For 11 films with (010) faces, the ionisation energy and electron affinity were calculated with PBE+D3(BJ) using CP2K. The results are tabulated below. Structure relaxation had been done earlier with PBEsol.

| crystal | crystal structure | film | ionisation energy (eV) | electron affinity (eV) |
|---|---|---|---|---|
| Al2InP3(010) | Imm2 | 11.9 Å | 5.6 | 4.48 |
| Ca2SnO4(010) | Pbam | 9.7 Å | 5.3 | 2.58 |
| Ga3AsP2(010) | Cm | 11.7 Å | 5.2 | 4.13 |
| AlGa2As3(010) | Imm2 | 6.0 Å | 5.2 | 4.93 |
| CuAsS(010) | Pnma | 3.8 Å | 5.0 | 4.97 |
| Cu2SnS3(010) | Cc | 11.4 Å | 4.9 | 4.81 |
| Si3GeC2(010) | Cc | 10.1 Å | 4.9 | 4.84 |
| InTe(010) | C2/m | 6.7 Å | 4.7 | 4.59 |
| Hg5Te4Se(010) | Cm | 9.1 Å | 4.7 | 3.95 |
| Ge5Sn(010) | Imm2 | 6.2 Å, H-capped | 4.3 | 3.73 |
| Sr3As4(010) | Fdd2 | 13.3 Å | 3.4 | 2.70 |

Across the table, the electron affinity ranged from 2.58 eV for Ca2SnO4(010) to 4.97 eV for CuAsS(010). In this set, the ionisation energy did not follow the electron affinity in any clear way.